# Films with (10-10) faces that contain ruthenium: surface energy and mean nearest-neighbour distance

Here we have 11 films with (10-10) faces that contain ruthenium, and for each one the table lists the surface energy and mean nearest-neighbour distance, which we calculated with PET-OMat-S in UPET.

```
crystal             crystal structure    film  surface energy (J/m²)  mean nearest-neighbour distance (Å)
Ru(10-10)                         hcp   9.4 Å                    2.8                                 2.63
RuRe(10-10)                     P-3m1   4.8 Å                    2.7                                 2.62
IrRu(10-10)                     P-3m1   7.0 Å                    2.7                                 2.63
TiNbAl2Ru4(10-10)                R-3m   3.7 Å                    2.6                                 2.47
TiNb3Al2Ru6(10-10)              P-3m1   7.5 Å                    2.5                                 2.57
RuMoP(10-10)                    P-62m   5.2 Å                    2.4                                 2.38
Co3IrRu2(10-10)                 P-3m1   9.1 Å                    2.4                                 2.48
NiRuSi(10-10)                   P-62m  11.5 Å                    2.1                                 2.39
ZrRuAs(10-10)                   P-62m  17.0 Å                    1.8                                 2.60
Al2Ru(10-10)                CdI2 type  19.8 Å                    1.5                                 2.54
Ni2RuSi6(10-10)                 P-3m1   6.7 Å                    1.3                                 2.32
```

The surface energy spans from 1.3 J/m² for Ni2RuSi6(10-10) up to 2.8 J/m² for Ru(10-10). There's a tendency here. Where the surface energy is higher, the mean nearest-neighbour distance is usually larger as well. Not every crystal fits, though. TiNbAl2Ru4(10-10) has a surface energy of 2.6 J/m² against 1.8 J/m² for ZrRuAs(10-10), but its mean nearest-neighbour distance, at 2.47 Å, is smaller than the 2.60 Å of ZrRuAs(10-10).